**Density of states near the Fermi level, change in volume per atom and distance to the site's neighbours for a set of point defects in crystals that contain tantalum**

This table holds 10 point defects in crystals that contain tantalum. The density of states near the Fermi level, change in volume per atom and distance to the site's neighbours shown for each were calculated with PBE in VASP 6.6.1.

```
crystal,crystal structure,defect,DOS within 0.4 eV of the Fermi level (states/eV per atom),change in volume (%),mean distance to neighbours (Å)
TaNbC2,P-6m2,25% P,0.46,10.684,2.618
Ta5AuS,F-43m,"Te-doped, cell of 28 atoms",0.58,3.154,2.705
TaMo2C3,P-6m2,4.17% S,0.37,1.488,2.371
TaVC2,P4/mmm,12.5% W,0.49,0.813,2.201
TaVN2,Cm,16.7% C,0.19,0.748,2.094
HfTaNbC3,P3m1,"Na-doped, cell of 24 atoms",0.27,0.281,2.376
ScTaMo4,F-43m,"Zr-doped, cell of 24 atoms",0.59,0.213,3.152
TiTaSiGe,Pmm2,25% Al,0.51,-0.044,2.829
TaWMo2,Cmm2,25% Ti,0.59,-0.712,2.786
TaSiC2,P3m1,"25% N, +4.5% biaxial strain in the (0001) plane",0.44,-1.825,2.023
```

The largest distance to the site's neighbours in the table belongs to Zr-doped ScTaMo4 (3.152 Å), the smallest to TaSiC2 with 25% N (2.023 Å). A higher density of states near the Fermi level tends to come with a larger distance to the site's neighbours here, although the pattern is not strict. Among the exceptions I count TaVC2 with 12.5% W and Na-doped HfTaNbC3. Here the crystal with the higher density of states near the Fermi level, TaVC2 with 12.5% W (0.49 states/eV per atom against 0.27 states/eV per atom), has the smaller distance to the site's neighbours (2.201 Å against 2.376 Å). The 5 crystals that contain carbon have a mean distance to the site's neighbours of 2.318 Å. For the others the mean is 2.713 Å.